**Computed minimum direct gaps for crystals that contain iodine**

For 8 crystals that contain iodine, the table gives the minimum direct gaps as calculated with SCAN in VASP 6.6.1. The crystal structures had been relaxed beforehand with PBE. Unlike the other columns, the mean atomic mass is fixed by the formula alone.

| crystal | structure | minimum direct gap (eV) | mean atomic mass (u) |
|---|---|---|---|
| RbKIBr | P4/mmm | 4.53 | 82.84 |
| CsGeI3 | P2_1/m | 2.88 | 117.25 |
| RbGeI3 | P2_1/m | 2.78 | 107.76 |
| TlI | rock salt | 2.50 | 165.64 |
| PbI2 | rutile | 2.42 | 153.67 |
| Cs6IClO2 | P-6m2 | 2.00 | 99.18 |
| NaAlAsI | Fmmm | 1.82 | 62.95 |
| Cs2Sn2I3Br3 | Pmmm | 0.49 | 112.37 |

In this table, the minimum direct gap and the mean atomic mass show no clear connection. The mean minimum direct gap is 1.79 eV for the 3 crystals that contain caesium and 2.81 eV for all others.